Density of states near the Fermi level and maximum atomic spin moment for a set of point defects in crystals that contain cobalt

The table below lists the density of states near the Fermi level and maximum atomic spin moment of 9 point defects in crystals that contain cobalt, calculated with r2SCAN in the unnamed code. Prior to the calculations, each structure was relaxed with PBE.

| crystal | crystal structure | defect | DOS within 0.4 eV of the Fermi level (states/eV per atom) | max. spin moment of an atom (μB) |
|---|---|---|---|---|
| Fe2CoPd | P4/mmm | 25% Cu | 0.600 | 3.142 |
| Al2CoCu | P4/mmm | Cu-on-Co antisite, cell of 32 atoms | 0.287 | 0.847 |
| AlFe2Co | P4/mmm | N interstitial, cell of 33 atoms | 0.620 | 2.724 |
| Co9S8 | Fm-3m | Co-on-S antisite (4-fold site), cell of 34 atoms | 0.438 | 2.212 |
| AlCo | CsCl type | Co-on-Al antisite, cell of 32 atoms | 0.437 | 2.179 |
| MnCoNi6 | P4/mmm | Mn-on-Co antisite, cell of 32 atoms | 0.725 | 3.615 |
| LiCo2O4 | P2/m | 12.5% Fe | 0.321 | 2.271 |
| ScTaFeCo | P4mm | Sc vacancy, cell of 31 atoms | 0.551 | 1.236 |
| FeCoNi | P3m1 | Co-on-Fe antisite, cell of 27 atoms | 0.965 | 2.918 |

Where density of states near the Fermi level is higher, maximum atomic spin moment is usually larger too. Against the tendency, the Sc vacancy in ScTaFeCo shows a higher density of states near the Fermi level than LiCo2O4 with 12.5% Fe (0.551 states/eV per atom vs. 0.321 states/eV per atom), while its maximum atomic spin moment is smaller (1.236 μB vs. 2.271 μB). Of all entries, the Mn-on-Co antisite in MnCoNi6 has the largest maximum atomic spin moment at 3.615 μB, while the Cu-on-Co antisite in Al2CoCu has the smallest at 0.847 μB.